We computed band gaps with PBE in SIESTA 5.4.2 for 14 crystals that contain zinc, and the table gives the results. For the structures, we relied on a prior relaxation with LDA. Unlike the other columns, the mean atomic mass needs no calculation, since the formula fixes it.

| crystal | structure | mean atomic mass (u) | band gap (eV) |
|---|---|---|---|
| Zr4ZnPt | C2/m | 104.23 | 0.00 |
| ZnTe | zinc blende | 96.49 | 1.77 |
| ZnFeTe2 | R3m | 94.11 | 0.00 |
| MnZnTe2 | R3m | 93.88 | 0.00 |
| ZnCdSe2 | P3m1 | 83.93 | 1.08 |
| ZrZn6W | P4/mmm | 83.42 | 0.00 |
| ZnCd6S7 | I-4m2 | 68.88 | 1.51 |
| ZnIn2S4 | spinel | 60.47 | 1.65 |
| ZnCdNi4O8 | F-43m | 38.61 | 0.00 |
| MgZn2O3 | Cm | 33.84 | 1.78 |
| Mg3Zn2O5 | C2/m | 28.37 | 2.89 |
| ZnAl2O4 | spinel | 26.19 | 4.45 |
| MgZnAl4O8 | F-43m | 23.26 | 4.87 |
| Mg7ZnO8 | Cmmm | 22.72 | 3.84 |

The 4 crystals that contain magnesium have a mean band gap of 3.35 eV, and the others one of 1.05 eV. There is a clear tendency in the table for a higher mean atomic mass to come with a smaller band gap. Look at ZnTe and ZnCdNi4O8 to see that the rule is not strict: ZnTe has a higher mean atomic mass (96.49 u against 38.61 u), but a larger band gap (1.77 eV against 0.00 eV).

As a rule, PBE underestimates band gaps compared with measurement.